### Crystals that contain silicon compared by density, minimum optical phonon frequency and mean nearest-neighbour distance

Using SIESTA 5.4.2 at the PW91 level, we computed the density, minimum optical phonon frequency and mean nearest-neighbour distance of 7 crystals that contain silicon. The table collects these results. Unlike the other values, the mean atomic mass needs no calculation beyond the formula.

```
crystal	structure	density (g/cm³)	min. optical phonon at Γ (cm⁻¹)	mean atomic mass (u)	mean nearest-neighbour distance (Å)
Si2Ge	P-3m1	3.3	79.9	43	2.39
Si2SnC3	P3m1	4.6	134.5	35	1.94
MgSiN2	R3m	3.0	188.0	20	1.80
SiO2	rutile	4.1	192.3	20	1.78
RuSi2	fluorite	5.6	225.7	52	2.47
SiC	wurtzite	3.1	262.7	20	1.90
CoSi2	fluorite	4.9	326.3	38	2.33
```

In most cases, the crystal with the higher mean atomic mass also has the larger mean nearest-neighbour distance. The mean nearest-neighbour distance ranges from 1.78 Å for SiO2 to 2.47 Å for RuSi2.